Overview of the calculated change in volume per atom and distance to the site's neighbours of point defects in crystals that contain copper

The change in volume per atom and distance to the site's neighbours reported here for 12 point defects in crystals that contain copper are calculated values. They were obtained with UPET 0.3.1, using PET-OMat-S.

```
crystal	crystal structure	defect	change in volume (%)	mean distance to neighbours (Å)
Cu	fcc	12.5% Ag	6.972	2.61
Al3NiCuPt	R3m	25% Pb	3.684	2.78
Al2CuO4	spinel	Au-doped, cell of 28 atoms	3.273	2.13
Cu2SiS3	Cc	In-doped, cell of 36 atoms	2.416	2.48
GaCuSeS	I2_12_12_1	Hg-doped, cell of 32 atoms	1.566	2.60
CuPd	CsCl type	Ag-doped, cell of 32 atoms	1.429	2.69
AlCoCu	P3m1	11.1% Pt	1.112	2.66
AlGaCu2S4	I-42m	10% Zn	0.801	2.35
Al3CuPt	P3m1	Pd-doped, +2% biaxial strain in the (0001) plane, cell of 45 atoms	-0.042	2.69
Al5NiCu	R3m	Zn-doped, cell of 28 atoms	-0.112	2.82
CuAu	P4/mmm	Ni-doped, cell of 32 atoms	-0.280	2.76
Cu2O	Pn-3m	25% N	-1.012	1.82
```

Within this set, the distances to the site's neighbours and changes in volume per atom show no evident correlation. Of the crystals listed, Zn-doped Al5NiCu has the largest distance to the site's neighbours (2.82 Å) and Cu2O with 25% N the smallest distance to the site's neighbours (1.82 Å).